# Band gaps of crystals of two elements

For 8 crystals of two elements, the band gaps below were calculated with G0W0@LDA in ABINIT. The structures were relaxed beforehand with PBEsol. The column for mean atomic mass is derived from the formula alone.

| crystal | structure | band gap (eV) | mean atomic mass (u) |
|---|---|---|---|
| KH | rock salt | 5.901 | 20.1 |
| KI | CsCl type | 5.225 | 83.0 |
| MgH2 | Imma | 5.191 | 8.8 |
| CaC2 | C2/m | 4.066 | 21.4 |
| K2Te | antifluorite | 3.626 | 68.6 |
| GaN | wurtzite | 3.237 | 41.9 |
| Na2S | P6_3/mmc | 3.227 | 26.0 |
| Si3Ge | P3m1 | 0.832 | 39.2 |

KH has the largest band gap in the table (5.901 eV), and Si3Ge has the smallest (0.832 eV). The band gap does not follow the mean atomic mass in any clear way here. The 3 crystals that contain potassium have a mean band gap of 4.917 eV, the others one of 3.311 eV.